Results for crystals of two elements, mean nearest-neighbour distance, Poisson's ratio and Grüneisen parameter

Below are 12 crystals of two elements with their mean nearest-neighbour distance, Poisson's ratio and Grüneisen parameter. The values were calculated with PET-OMAD-S, using UPET.

| crystal | structure | mean nearest-neighbour distance (Å) | Poisson's ratio | Grüneisen parameter at 300 K |
|---|---|---|---|---|
| Be2C | antifluorite | 1.87 | 0.0943 | 1.31 |
| Ag2O | CdI2 type | 2.30 | 0.3805 | 1.48 |
| Li2S | antifluorite | 2.45 | 0.1748 | 1.31 |
| RuSi | CsCl type | 2.52 | 0.3025 | 2.42 |
| NiRu3 | P-6m2 | 2.57 | 0.2885 | 2.05 |
| ZrNi | Cmcm | 2.62 | 0.3666 | 1.60 |
| NiTe | NiAs type | 2.62 | 0.3481 | 2.23 |
| CuPd3 | Cu3Au type | 2.69 | 0.3768 | 2.34 |
| NbIr3 | Cu3Au type | 2.75 | 0.2402 | 2.04 |
| PdPt3 | Cu3Au type | 2.76 | 0.3993 | 2.67 |
| TaMo | CsCl type | 2.77 | 0.3856 | 1.90 |
| Hf2Cd | I4/mmm | 3.05 | 0.2904 | 3.22 |

Crystals with a larger mean nearest-neighbour distance mostly have a larger Grüneisen parameter as well, though not without exceptions. Not every pair follows the tendency. TaMo has a larger mean nearest-neighbour distance than RuSi (2.77 Å against 2.52 Å), yet its Grüneisen parameter of 1.90 is smaller than the 2.42 of RuSi.